The following table covers 8 crystals of space group P3m1. It shows their calculated density, formation energy and mean nearest-neighbour distance, obtained with r2SCAN in GPAW. Keep in mind that the mean atomic mass is fixed by the formula. It is not an outcome of the calculations.

| crystal | density (g/cm³) | formation energy (eV/atom) | mean nearest-neighbour distance (Å) | mean atomic mass (u) |
|---|---|---|---|---|
| HfSiC2 | 7.3 | 0.30 | 1.9509 | 58 |
| YGa5N6 | 5.7 | -0.69 | 1.9874 | 43 |
| HfTi4VN6 | 7.2 | -1.76 | 2.1263 | 42 |
| Hf3Ti3C4 | 8.7 | -0.82 | 2.1654 | 73 |
| Al3In3Sb2N4 | 5.5 | -0.13 | 2.2272 | 60 |
| Zn3Hg3Te5S | 6.7 | -0.36 | 2.6481 | 122 |
| Ta2Cu3Ag | 12.1 | 0.26 | 2.6855 | 110 |
| LiGaTe2 | 5.1 | -0.51 | 2.7795 | 83 |

Knowing the density of a crystal here tells us little about its mean nearest-neighbour distance. The two are not clearly related. The density is highest for Ta2Cu3Ag (12.1 g/cm³) and lowest for LiGaTe2 (5.1 g/cm³).